Minimum direct gap, volume per atom, maximum zone-centre phonon frequency without LO shift and minimum optical phonon frequency of crystals that contain selenium

Here 10 crystals that contain selenium appear with their minimum direct gap, volume per atom, maximum zone-centre phonon frequency without LO shift and minimum optical phonon frequency, each computed with PBEsol using VASP.

```
crystal,structure,minimum direct gap (eV),volume per atom (Å³),"max. phonon at Γ, no LO shift (cm⁻¹)",min. optical phonon at Γ (cm⁻¹)
MgPbTeSe,P3m1,1.4,34.3,275.2,13
Cd2PbSe3,I-4m2,0.9,31.5,177.5,21
BeCd3TeSe3,P3m1,0.8,26.7,498.4,28
Pb5TeSe4,R-3m,0.3,29.4,145.4,32
Mg2Zn3Se2S3,R3m,1.8,21.8,361.0,34
BeCd2Te2Se,I-4m2,0.9,27.9,447.4,41
Mg2Cd2Te3Se,Fmm2,1.3,32.0,271.1,42
Mg3Be2Se4S,I-4m2,2.6,21.4,521.9,42
Mg2SeS,Pmn2_1,2.7,24.2,340.7,60
AlCuSe2,R-3m,1.7,21.7,372.9,74
```

A higher maximum zone-centre phonon frequency without LO shift tends to go with a smaller volume per atom. MgPbTeSe and Pb5TeSe4 go against this tendency: MgPbTeSe has the higher maximum zone-centre phonon frequency without LO shift (275.2 cm⁻¹ against 145.4 cm⁻¹), yet its volume per atom is larger (34.3 Å³ against 29.4 Å³). Likewise, BeCd3TeSe3 shows a higher maximum zone-centre phonon frequency without LO shift than Mg2Zn3Se2S3 (498.4 cm⁻¹ versus 361.0 cm⁻¹) and still has a volume per atom (26.7 Å³) that is larger than that of Mg2Zn3Se2S3 (21.8 Å³). Averaged over the 3 crystals that contain lead, the volume per atom is 31.7 Å³. The remaining crystals average 25.1 Å³.